# Computed ionisation energy and electron affinity in films that contain germanium

Below are 8 films that contain germanium. Their ionisation energy and electron affinity come from PBE calculations run in CP2K.

```
crystal          crystal structure                              film  ionisation energy (eV)  electron affinity (eV)
HfGeN2O(010)                    Cc                             9.3 Å                   4.491                   2.821
GeSnTeSe(11-20)                R3m                             8.5 Å                   4.758                   3.992
GeTe(11-20)                    R3m                             8.4 Å                   4.696                   4.000
GeSnTeS(010)                    Cm                             6.3 Å                   4.773                   4.112
TiPtGe(110)           half-Heusler                             4.2 Å                   4.332                   4.196
Ge3H(0001)                       –  10 Å, H-capped, H at the surface                   4.379                   4.289
SiGe2Pb(11-20)                P3m1                             4.2 Å                   4.713                   4.320
Si2GeC(010)                     Cm                             8.6 Å                   5.006                   4.902
```

The electron affinity ranges from 2.821 eV for HfGeN2O(010) up to 4.902 eV for Si2GeC(010). In this table the electron affinity and the ionisation energy show no clear relation.